Data for sheets that contain sulfur: calculated mean nearest-neighbour distance and density of states near the Fermi level

Listed here are 7 sheets that contain sulfur with their mean nearest-neighbour distance and density of states near the Fermi level. These are calculated values, obtained with LDA in CP2K 2026.2, not measurements.

| crystal | form | mean nearest-neighbour distance (Å) | DOS within 0.2 eV of the Fermi level (states/eV per atom) |
|---|---|---|---|
| VS2 | 3 layers | 2.31 | 0.68 |
| V3Se4S2 | single layer | 2.36 | 0.60 |
| Cr3S4 | single layer | 2.33 | 0.52 |
| TiS2 | 3 layers | 2.38 | 0.33 |
| SiSnTe2S2 | single layer | 2.48 | 0.32 |
| CdSiS3 | single layer | 2.40 | 0.30 |
| TiSeS | 5 layers | 2.42 | 0.26 |

The mean nearest-neighbour distance and the density of states near the Fermi level tend to run in opposite directions here. Where the mean nearest-neighbour distance is larger, the density of states near the Fermi level is mostly lower. Compare V3Se4S2 with Cr3S4: the mean nearest-neighbour distance of V3Se4S2 is larger (2.36 Å against 2.33 Å), while its density of states near the Fermi level is higher (0.60 states/eV per atom against 0.52 states/eV per atom). This runs against the tendency. Of the crystals listed, SiSnTe2S2 has the largest mean nearest-neighbour distance, at 2.48 Å, and VS2 has the smallest mean nearest-neighbour distance, at 2.31 Å.